# Computed values: distance to the site's neighbours, change in volume per atom and maximum gap near the Fermi level of point defects in crystals that contain carbon

The table covers 14 point defects in crystals that contain carbon. Its columns give the distance to the site's neighbours, change in volume per atom and maximum gap near the Fermi level, computed with PBE in VASP 6.6.1.

| crystal | crystal structure | defect | mean distance to neighbours (Å) | change in volume (%) | max. gap near the Fermi level (eV) |
|---|---|---|---|---|---|
| LiC | Immm | N-doped, −1.5% biaxial strain in the (100) plane, cell of 32 atoms | 1.21 | -1.2 | 2.97 |
| Al4C3 | R-3m | Cd-doped, cell of 28 atoms | 2.13 | 2.7 | 1.88 |
| Si3C5 | P-43m | N-doped, cell of 32 atoms | 1.64 | -3.2 | 1.44 |
| GeC | zinc blende | N-doped, cell of 32 atoms | 2.04 | -0.2 | 1.27 |
| C | diamond | O-doped, cell of 54 atoms | 1.73 | 1.3 | 1.24 |
| ZrSi5C6 | R3 | 16.7% N | 2.04 | -0.3 | 1.12 |
| Al2CS | R3m | 7.14% Ge | 1.99 | -0.2 | 0.92 |
| ZrSiC2 | P3m1 | Sc-doped, cell of 32 atoms | 2.17 | -0.5 | 0.87 |
| TiSiC2 | P3m1 | Sb-doped, cell of 48 atoms | 2.13 | 1.8 | 0.84 |
| Si4SnC5 | R3m | 6.67% N | 1.96 | -0.4 | 0.80 |
| NiCO3 | R-3c | Co-doped, cell of 40 atoms | 2.11 | 0.4 | 0.66 |
| CsY2AsC | P4mm | 25% Ca, +1% biaxial strain in the (001) plane | 2.58 | 0.0 | 0.61 |
| SnC | P6_3mc | 6.25% B | 2.22 | 0.9 | 0.49 |
| HfSiC2 | P3m1 | 16.7% P | 2.35 | 9.2 | 0.42 |

N-doped LiC has the largest maximum gap near the Fermi level in the table, at 2.97 eV. HfSiC2 with 16.7% P has the smallest maximum gap near the Fermi level, at 0.42 eV. Compare the distance to the site's neighbours with the maximum gap near the Fermi level. In most cases the crystal whose distance to the site's neighbours is larger has the smaller maximum gap near the Fermi level. Cd-doped Al4C3 is an exception. Its distance to the site's neighbours is larger than that of Si4SnC5 with 6.67% N (2.13 Å against 1.96 Å). Yet its maximum gap near the Fermi level is larger: 1.88 eV against 0.80 eV.